The following table reports calculated surface energy and mean nearest-neighbour distance for 17 films that contain bismuth. The calculations were made with PBEsol, and VASP 6.6.1 was used throughout.

| crystal | crystal structure | film | surface energy (J/m²) | mean nearest-neighbour distance (Å) |
|---|---|---|---|---|
| BiSbSe3(010) | Cc | 11.2 Å | 0.16 | 2.68 |
| InBi(110) | zinc blende | 7.1 Å | 0.34 | 2.91 |
| Li3Bi(0001) | P6_3/mmc | 12.7 Å | 0.37 | 2.72 |
| Ni3Bi4(001) | C2/m | 16.3 Å | 0.38 | 2.61 |
| Bi2SeO2(101) | I4/mmm | 3.7 Å | 0.42 | 2.28 |
| BiVO4(110) | I4_1/amd | 5.2 Å | 0.46 | 1.80 |
| TlBiTeSe(11-20) | R3m | 6.6 Å | 0.48 | 2.84 |
| Bi4Te2Se(11-20) | R-3m | 8.8 Å | 0.50 | 2.91 |
| LaBi(001) | rock salt | 9.8 Å | 0.54 | 3.23 |
| Mg3Bi2(11-20) | P-3m1 | 7.0 Å | 0.56 | 2.93 |
| YBi(001) | rock salt | 15.6 Å | 0.58 | 3.08 |
| LaBiSe2O(101) | P4/nmm | 7.9 Å | 0.64 | 2.52 |
| Ba2Bi2Se3O2(010) | C2/m | 6.2 Å | 0.78 | 2.44 |
| ZnInNiBi(11-20) | P3m1 | 6.4 Å | 0.85 | 2.54 |
| LiBiO3(11-20) | R-3c | 5.4 Å | 1.04 | 2.00 |
| Y2CoAgBi2(11-20) | R3m | 7.0 Å | 1.07 | 2.70 |
| Zr2GaBi(010) | Amm2 | 7.8 Å | 1.61 | 2.81 |

At the upper end of the range in surface energy stands Zr2GaBi(010), with 1.61 J/m². At the lower end stands BiSbSe3(010), with 0.16 J/m². The mean nearest-neighbour distance and the surface energy do not appear to be related in any systematic way here. The surface energy of BiSbSe3(010) is 0.16 J/m², that of Y2CoAgBi2(11-20) is 1.07 J/m², even though the two crystals hardly differ in mean nearest-neighbour distance (2.68 Å and 2.70 Å).